Progress table: electron affinity and band gap of films with (11-20) faces that contain nitrogen

This report covers 7 films with (11-20) faces that contain nitrogen. For each of them I calculated the electron affinity and band gap with PBE in Quantum ESPRESSO 7.5, and the table gives the values.

```
crystal	crystal structure	film	electron affinity (eV)	band gap (eV)
AlGa2N3(11-20)	P3m1	6.4 Å	3.96	1.8
GaAl3N4(11-20)	P3m1	6.3 Å	3.38	2.4
Ga2AsN(11-20)	P3m1	7.3 Å	4.41	0.6
Al3B3SbN5(11-20)	–	9 Å, Sb at the surface	3.64	1.1
B2PN(11-20)	R3m	5.8 Å	4.20	1.2
InAlN2(11-20)	R3m	5.0 Å	4.42	0.5
Hf2SN2(11-20)	P6_3/mmc	7.2 Å	4.37	1.9
```

As far as I can see, the band gap tends to run against the electron affinity: where the electron affinity is larger, the band gap is usually smaller. I note an exception in Hf2SN2(11-20) compared with Al3B3SbN5(11-20): its electron affinity is larger (4.37 eV versus 3.64 eV), while its band gap is larger (1.9 eV versus 1.1 eV).